The following table holds calculated density of states near the Fermi level and Fermi velocity for 10 crystals of space group R3m. The calculations used PBE and were run in CP2K. The crystal structures had been relaxed beforehand with PBEsol. Mean atomic masses are given by the formula of each crystal and are not calculated results.

| crystal | mean atomic mass (u) | DOS within 0.2 eV of the Fermi level (states/eV per atom) | mean Fermi velocity (×10⁵ m/s) |
|---|---|---|---|
| SrGeCO | 47 | 1.162 | 1.725 |
| BaHfS2 | 95 | 0.605 | 1.908 |
| TaGe2Sb | 112 | 0.543 | 3.903 |
| TiWPC | 69 | 0.519 | 3.938 |
| CdGeCO | 53 | 0.452 | 3.120 |
| HfTiSi | 85 | 0.426 | 2.503 |
| NbSi2B | 40 | 0.405 | 5.428 |
| TiTaCN | 64 | 0.326 | 6.856 |
| Si2GeC | 35 | 0.239 | 8.225 |
| CdSnSb2 | 119 | 0.209 | 4.606 |

- The density of states near the Fermi level and the Fermi velocity mostly move in opposite directions: crystals with a higher density of states near the Fermi level usually show a lower Fermi velocity.
- Compare TaGe2Sb and HfTiSi: the first has the higher density of states near the Fermi level, 0.543 states/eV per atom against 0.426 states/eV per atom, but its Fermi velocity is higher, 3.903 ×10⁵ m/s against 2.503 ×10⁵ m/s.
- The tendency also fails for TiTaCN and CdSnSb2. Of the two, TiTaCN has the higher density of states near the Fermi level, at 0.326 states/eV per atom against 0.209 states/eV per atom, while its Fermi velocity (6.856 ×10⁵ m/s) is higher than that of CdSnSb2 (4.606 ×10⁵ m/s).